This page gives calculated Poisson's ratio, mean nearest-neighbour distance, longitudinal speed of sound and band gap for 7 crystals that contain potassium. The calculations were done in GPAW 26.7.0 at the PBE level.

| crystal | Poisson's ratio | mean nearest-neighbour distance (Å) | longitudinal speed of sound (km/s) | band gap (eV) |
|---|---|---|---|---|
| K2TiF6 (P-3m1) | 0.3054 | 2.11 | 3.93 | 4.8 |
| K2WCl6 (Fm-3m) | 0.2943 | 2.63 | 2.55 | 0.0 |
| Rb2K2Se3S3 (Cm) | 0.2605 | 2.69 | 2.77 | 0.8 |
| CsKSnCl6 (F-43m) | 0.3195 | 2.75 | 2.32 | 2.6 |
| K2Sn2SbP (P3m1) | 0.2470 | 3.01 | 3.37 | 0.2 |
| K2S (antifluorite) | 0.2781 | 3.23 | 4.24 | 2.3 |
| RbKCl2 (P4/mmm) | 0.3003 | 3.37 | 3.29 | 4.8 |

The highest Poisson's ratio in the table belongs to CsKSnCl6 (0.3195), the lowest Poisson's ratio to K2Sn2SbP (0.2470). On the whole, the band gap and the Poisson's ratio go up together: a larger band gap tends to come with a higher Poisson's ratio.

Rb2K2Se3S3 and K2WCl6 do not follow this. The band gap of Rb2K2Se3S3 is larger (0.8 eV versus 0.0 eV), but its Poisson's ratio of 0.2605 is lower than the 0.2943 of K2WCl6. The mean Poisson's ratio is 0.3047 for the 3 crystals that contain chlorine and 0.2727 for all other crystals in the table.

Whether all of these crystals can be made is not something these calculations show, and a few of them exist only on paper.